We calculated the effective hole mass and volume per atom for 13 crystals that contain indium and collected the results in the table below. The method was LDA, and the program was SIESTA 5.4.2. Note for beginners: the mean atomic mass was obtained from the chemical formula alone, not from the calculations.

| crystal | hole mass (mₑ) | volume per atom (Å³) | mean atomic mass (u) |
|---|---|---|---|
| Sc2AlInN4 (P-4m2) | 5.334 | 13.216 | 36 |
| ScInSi2O7 (C2) | 2.215 | 11.450 | 30 |
| Al2Ga3InN6 (P3m1) | 0.596 | 11.492 | 38 |
| Al3GaIn4N8 (Pm) | 0.470 | 12.717 | 45 |
| Sc3InN4 (Cmmm) | 0.412 | 11.297 | 38 |
| Ga3InS4 (P3m1) | 0.321 | 21.720 | 57 |
| AlGa3In4N8 (Pm) | 0.316 | 12.979 | 50 |
| Al3InSe4 (Cm) | 0.306 | 25.321 | 64 |
| Al3GaIn4Se5S3 (Pm) | 0.257 | 25.046 | 69 |
| ZnGaInSe4 (I-4) | 0.215 | 24.058 | 81 |
| Ga3InSe3S (P3m1) | 0.198 | 23.961 | 74 |
| Ga4In4Se5S3 (Pm) | 0.166 | 24.981 | 77 |
| Ga4In4As3P5 (P1) | 0.107 | 23.369 | 70 |

Next we compared the mean atomic mass with the effective hole mass. Crystals with a higher mean atomic mass mostly had a smaller effective hole mass, though not in every case. The trend breaks for ZnGaInSe4 and Ga4In4As3P5. Although the mean atomic mass of ZnGaInSe4 is higher (81 u, compared with 70 u for Ga4In4As3P5), the effective hole mass of ZnGaInSe4 is larger (0.215 mₑ, compared with 0.107 mₑ). We should add that not every crystal in this list is known to be makeable. Calculations like ours do not show this, and some of the crystals exist only on paper.